For 7 point defects in crystals that contain titanium, the table gives distance to the site's neighbours and density of states near the Fermi level. The values come from PBE calculations that I run in the unnamed plane-wave code.

```
crystal      crystal structure                                                               defect  mean distance to neighbours (Å)  DOS within 0.4 eV of the Fermi level (states/eV per atom)
Hf3TiN4                   C2/m  Zr-doped, +1.5% biaxial strain in the (010) plane, cell of 32 atoms                            2.287                                                       0.38
TiCoNiSi6                 P3m1                                                             4.17% Ga                            2.576                                                       0.32
Ti                        Cmmm                    2.78% Hf, +3% biaxial strain in the (10-10) plane                            3.049                                                       1.21
Ti3NbSi2Ge2                 Pm                                           Ga-doped, cell of 32 atoms                            2.848                                                       0.61
Hf5TiN6                  P-3m1                                           Ta-doped, cell of 48 atoms                            2.240                                                       0.33
TiNbSiGe                    Cm                                           Mn-doped, cell of 32 atoms                            2.824                                                       0.52
Ti2MnOs                Heusler                                           Zn-doped, cell of 32 atoms                            2.698                                                       0.68
```

Of all the crystals here, Ti with 2.78% Hf comes out with the highest density of states near the Fermi level (1.21 states/eV per atom), while TiCoNiSi6 with 4.17% Ga has the lowest (0.32 states/eV per atom). I see a tendency for the distance to the site's neighbours to be larger in crystals whose density of states near the Fermi level is higher. Compare Zr-doped Hf3TiN4 with TiCoNiSi6 with 4.17% Ga. The density of states near the Fermi level is 0.38 states/eV per atom for Zr-doped Hf3TiN4 and 0.32 states/eV per atom for TiCoNiSi6 with 4.17% Ga. The distance to the site's neighbours is 2.287 Å and 2.576 Å. So Zr-doped Hf3TiN4 has the higher density of states near the Fermi level and yet the smaller distance to the site's neighbours.